Table of density and volume per atom for crystals that contain nitrogen

Calculations with PBE in the unnamed plane-wave code provided the density and volume per atom of the 14 crystals that contain nitrogen in the table. Mean atomic masses were computed from the formula of each crystal and are not results of the calculations.

| crystal | structure | density (g/cm³) | volume per atom (Å³) | mean atomic mass (u) |
|---|---|---|---|---|
| TaN | Immm | 15 | 11 | 97 |
| Ta2AlN3 | P-6 | 11 | 11 | 72 |
| Hf3TiN4 | Pm-3m | 12 | 11 | 80 |
| HfN | NiAs type | 14 | 12 | 96 |
| NaWN2 | P4/mmm | 8 | 12 | 59 |
| Rh3N | Cu3Au type | 10 | 13 | 81 |
| Al3N | P6_3/mcm | 3 | 13 | 24 |
| ZnSnN2 | Pna2_1 | 6 | 14 | 53 |
| LuY2N3 | P-3m1 | 8 | 14 | 66 |
| LaLu2N3 | P6/mmm | 9 | 16 | 88 |
| Y2Be2N | P-3m1 | 4 | 17 | 42 |
| CaZrN | P6_3/mmc | 4 | 21 | 48 |
| Zr5N | P6/mmm | 4 | 32 | 78 |
| RbTl2N | Amm2 | 6 | 36 | 127 |

With some exceptions, the crystals with a larger volume per atom are those with a lower density. An exception is RbTl2N: its volume per atom is larger than that of Al3N (36 Å³ against 13 Å³), yet its density is higher (6 g/cm³ against 3 g/cm³). The mean atomic mass is 127 u for RbTl2N and 24 u for Al3N. This difference outweighs the larger volume per atom of RbTl2N, which is therefore the denser of the two.